The table below lists the minimum direct gap, elastic constant C12 and Poisson's ratio of 11 crystals that contain selenium, as calculated with PBE+D3(BJ) in the unnamed plane-wave code.

| crystal | minimum direct gap (eV) | C12 (GPa) | Poisson's ratio |
|---|---|---|---|
| Ga2TeSe (P3m1) | 0.3 | 20.54 | 0.2410 |
| InSe (R3m) | 0.3 | 20.56 | 0.2672 |
| In2SeS (P-3m1) | 0.6 | 22.40 | 0.2743 |
| GaIn3Se3S (P3m1) | 0.4 | 22.97 | 0.2636 |
| NaAsSe2 (R-3m) | 1.4 | 23.22 | 0.2379 |
| GaSe (P6_3/mmc) | 0.9 | 23.79 | 0.2466 |
| Ga3InSe2S2 (P3m1) | 0.9 | 24.75 | 0.2511 |
| Hf2SeS3 (P3m1) | 1.3 | 25.49 | 0.2092 |
| Sc2SeS2 (P-3m1) | 1.6 | 29.05 | 0.4174 |
| AlSbTeSe2 (R3m) | 0.5 | 37.11 | 0.2950 |
| MoSeS (P-3m1) | 1.6 | 46.95 | 0.2060 |

The elastic constant C12 ranges from 20.54 GPa for Ga2TeSe to 46.95 GPa for MoSeS. In most cases, the crystals whose elastic constant C12 is higher are also those whose minimum direct gap is larger.

The tendency does not hold in every case. Compare AlSbTeSe2 and NaAsSe2: the former has the higher elastic constant C12 (37.11 GPa against 23.22 GPa), but its minimum direct gap is smaller (0.5 eV against 1.4 eV). A comparison of GaIn3Se3S and NaAsSe2 is instructive. Their elastic constants C12 nearly coincide, at 22.97 GPa and 23.22 GPa, while their minimum direct gaps are 0.4 eV and 1.4 eV.